A survey of Young's modulus, Poisson's ratio, Debye temperature and longitudinal speed of sound in crystals of three elements

Using MACE with MACE-MPA-0, the Young's modulus, Poisson's ratio, Debye temperature and longitudinal speed of sound were calculated for 20 crystals of three elements, and the results are gathered in the table.

| crystal | structure | Young's modulus (GPa) | Poisson's ratio | elastic Debye temperature (K) | longitudinal speed of sound (km/s) |
|---|---|---|---|---|---|
| Ti6NO2 | P-31m | 252.80 | 0.275 | 639.1 | 8.0 |
| MgSi2B2 | Pnnm | 129.93 | 0.312 | 619.9 | 8.4 |
| Cr3MoSi4 | R3 | 264.62 | 0.260 | 599.6 | 7.5 |
| TaVO4 | P2_1/c | 241.51 | 0.300 | 532.4 | 6.8 |
| SnSiO3 | cubic perovskite | 169.81 | 0.347 | 487.9 | 6.6 |
| ZrTa2N3 | I4/mmm | 295.67 | 0.356 | 448.9 | 6.4 |
| NbCr3N4 | P4/mmm | 145.21 | 0.357 | 448.3 | 6.0 |
| CoNi6Pd | Pmm2 | 215.42 | 0.321 | 436.7 | 5.8 |
| TiTaSi | Ima2 | 240.23 | 0.274 | 427.7 | 5.8 |
| HfSnO3 | R3m | 142.01 | 0.311 | 359.1 | 5.1 |
| Al3NiAg | R3m | 85.67 | 0.349 | 327.9 | 5.1 |
| TiIr2Mo5 | P-4m2 | 182.45 | 0.372 | 313.2 | 5.1 |
| Zn4CdS5 | I-4m2 | 71.71 | 0.320 | 307.2 | 5.0 |
| LiCuO | Cmme | 40.90 | 0.404 | 285.2 | 5.0 |
| Ba4PbO5 | I4/m | 87.81 | 0.288 | 273.6 | 4.2 |
| ZrSnC2 | P-4m2 | 65.99 | 0.391 | 264.8 | 4.7 |
| LaMg2Mn | P4/mmm | 53.99 | 0.221 | 261.3 | 3.8 |
| LuPdGe | P6_3mc | 104.82 | 0.345 | 244.0 | 4.0 |
| Al6Sb5As | P-62m | 48.35 | 0.353 | 220.2 | 3.9 |
| In4Sb3P | Amm2 | 47.21 | 0.322 | 190.0 | 3.6 |

Looking down the table, the crystals with a higher Young's modulus mostly show a higher Debye temperature as well. Not every crystal follows this pattern. Compare TiTaSi and MgSi2B2, whose Young's modulus values are 240.23 GPa and 129.93 GPa, respectively. Although the Young's modulus of TiTaSi is higher, its Debye temperature (427.7 K) is lower than that of MgSi2B2 (619.9 K). At one end of the range sits ZrTa2N3, with a Young's modulus of 295.67 GPa. At the other end is LiCuO, with 40.90 GPa.